Calculated formation energy, mean nearest-neighbour distance and lattice thermal conductivity at 300 K of crystals that contain antimony

For this exercise, the formation energy, mean nearest-neighbour distance and lattice thermal conductivity at 300 K of 13 crystals that contain antimony were calculated with PET-MAD-S 1.6, using UPET, and collected in the table below.

| crystal | structure | formation energy (eV/atom) | mean nearest-neighbour distance (Å) | lattice thermal conductivity at 300 K (W/(m K)) |
|---|---|---|---|---|
| B3SbAsP | P3m1 | 0.01 | 2.0420 | 159.5 |
| B2SbAs | R3m | 0.16 | 2.1188 | 257.4 |
| Ga6SbAs3P2 | P3m1 | -0.39 | 2.4290 | 21.0 |
| Ga7Sb2As4P | R3m | -0.36 | 2.4606 | 19.0 |
| Ga4SbAs3 | Amm2 | -0.37 | 2.4800 | 24.6 |
| AlIn2SbP2 | P3m1 | -0.34 | 2.5100 | 29.0 |
| Al2SbAs | P3m1 | -0.39 | 2.5257 | 36.5 |
| Ga4Sb3As | Amm2 | -0.27 | 2.5636 | 22.1 |
| Al7Sb6As | R3m | -0.29 | 2.6277 | 29.3 |
| AlSb | P4_2/mnm | -0.19 | 2.6595 | 18.5 |
| In4SbAs3 | Amm2 | -0.32 | 2.6647 | 11.7 |
| In2SbAs | Pmn2_1 | -0.29 | 2.6865 | 10.8 |
| CaMg2Sb2 | P-3m1 | -0.90 | 2.9314 | 4.8 |

- When the crystals were compared by mean nearest-neighbour distance and by lattice thermal conductivity at 300 K, a larger mean nearest-neighbour distance was mostly matched by a lower lattice thermal conductivity at 300 K.
- Comparing Al7Sb6As with Ga7Sb2As4P gave a counterexample. The mean nearest-neighbour distance of Al7Sb6As, 2.6277 Å, was larger than that of Ga7Sb2As4P, 2.4606 Å, whereas its lattice thermal conductivity at 300 K, 29.3 W/(m K), was higher than the 19.0 W/(m K) found for Ga7Sb2As4P.
- In this set, the lattice thermal conductivity at 300 K ranged from 4.8 W/(m K) for CaMg2Sb2 to 257.4 W/(m K) for B2SbAs.